### Maximum shift of a host atom and outward shift of the neighbours of germanium vacancies

Using GPAW at the PBEsol level, we have calculated the maximum shift of a host atom and outward shift of the neighbours of 19 germanium vacancies, and the table below sets them side by side.

| crystal | crystal structure | defect | max. shift of a host atom (Å) | mean outward shift of neighbours (Å) |
|---|---|---|---|---|
| Si2GeN4 | Imma | Ge vacancy, cell of 27 atoms | 0.096 | 0.08 |
| Si2Ge | C2/m | Ge vacancy, cell of 35 atoms | 0.292 | −0.24 |
| GeSb2Te4 | – | Ge vacancy, sheet, cell of 27 atoms | 0.302 | −0.29 |
| Ge3SnTe2Se2 | Pm | Ge vacancy (next to 4 Se and 2 Te), cell of 31 atoms | 0.352 | 0.02 |
| Si7Ge9 | Pm | Ge vacancy (site 8 of 9), cell of 31 atoms | 0.398 | −0.35 |
| SiGe2 | P3m1 | Ge vacancy (site 2 of 8), cell of 35 atoms | 0.437 | −0.36 |
| SiGe4Sn | Imm2 | Ge vacancy (site 2 of 4), cell of 29 atoms | 0.445 | −0.38 |
| SiGe3 | C2/m | Ge vacancy (site 2 of 3), cell of 31 atoms | 0.446 | −0.38 |
| Ge | P6_3/mmc | Ge vacancy, cell of 35 atoms | 0.459 | −0.37 |
| Si3Ge | R3m | Ge vacancy, cell of 63 atoms | 0.462 | −0.39 |
| Ge3Sn | P3m1 | Ge vacancy (site 3 of 6), cell of 31 atoms | 0.496 | −0.48 |
| Si3Ge2C | P3m1 | Ge vacancy (site 1 of 2), cell of 23 atoms | 0.516 | −0.49 |
| Ge7Sn | P3m1 | Ge vacancy (site 7 of 7), cell of 31 atoms | 0.533 | −0.40 |
| SiGe2Sn | Pm | Ge vacancy (site 6 of 6), cell of 23 atoms | 0.556 | −0.35 |
| Ge3C | P3m1 | Ge vacancy (site 2 of 6), cell of 31 atoms | 0.625 | −0.45 |
| Ge7Sn5 | C2 | Ge vacancy (site 1 of 4), cell of 23 atoms | 1.039 | −0.11 |
| Si5Ge2 | Cm | Ge vacancy (site 3 of 4), cell of 41 atoms | 1.671 | −0.58 |
| SiGe4Sn3 | P3m1 | Ge vacancy (site 3 of 4), cell of 31 atoms | 2.215 | −0.53 |
| GeH | – | Ge vacancy, sheet, cell of 35 atoms | 2.750 | −2.53 |

The maximum shift of a host atom is largest for the Ge vacancy in GeH, where it reaches 2.750 Å, and smallest for the Ge vacancy in Si2GeN4, where it comes to 0.096 Å. On the whole, crystals with a larger outward shift of the neighbours tend to have a smaller maximum shift of a host atom, although the trend is not without exceptions. The tendency does not hold for the Ge vacancy in Ge7Sn5 and the Ge vacancy in SiGe4Sn. With a larger outward shift of the neighbours (−0.11 Å against −0.38 Å), the Ge vacancy in Ge7Sn5 still has a larger maximum shift of a host atom (1.039 Å against 0.445 Å).